For 16 crystals of space group I-42m, the onset of strong absorption, volume per atom and extinction coefficient at 589 nm were calculated with r2SCAN using VASP 6.6.1. The results are collected in the following table. Unlike the other columns, the mean atomic mass is not obtained from the calculations but from the composition.

| crystal | onset of absorption above 10 per μm (eV) | volume per atom (Å³) | extinction coefficient at 589 nm | mean atomic mass (u) |
|---|---|---|---|---|
| ZnIn2SnSb4 | 1.315 | 33.397 | 1.609 | 112.6 |
| ZnBeSn2As4 | 1.819 | 23.752 | 1.155 | 76.4 |
| CdCu2SiTe4 | 1.655 | 28.015 | 0.924 | 97.2 |
| Cu2HgGeS4 | 1.675 | 19.903 | 0.911 | 66.1 |
| CdCu2GeSe4 | 1.312 | 23.122 | 0.891 | 78.5 |
| ZnCu2GeSe4 | 1.246 | 21.784 | 0.720 | 72.6 |
| ZnCu2GeS4 | 1.857 | 18.508 | 0.615 | 49.2 |
| CdCu2SiSe4 | 2.073 | 22.421 | 0.502 | 72.9 |
| ZnCu2SiSe4 | 2.061 | 21.129 | 0.501 | 67.1 |
| GaInCu2S4 | 2.108 | 19.827 | 0.466 | 55.0 |
| ZnBeSi2As4 | 2.329 | 20.099 | 0.330 | 53.8 |
| GaInAg2S4 | 2.773 | 22.932 | 0.259 | 66.1 |
| Mg2InAgS4 | 3.347 | 23.533 | 0.002 | 49.9 |
| Mg2GaAgS4 | 3.656 | 22.037 | 0.000 | 44.3 |
| Zr3HfO8 | 5.041 | 11.216 | 0.000 | 48.3 |
| Li2GaInS4 | 3.741 | 21.104 | 0.000 | 40.8 |

In most cases, a crystal with a higher onset of strong absorption has a lower extinction coefficient at 589 nm. ZnBeSn2As4 and ZnCu2GeSe4 run against this tendency. ZnBeSn2As4 has the higher onset of strong absorption of the two (1.819 eV against 1.246 eV), yet its extinction coefficient at 589 nm is higher (1.155 against 0.720). The mean onset of strong absorption is 1.748 eV among the 8 crystals that contain copper and 3.003 eV among those that do not.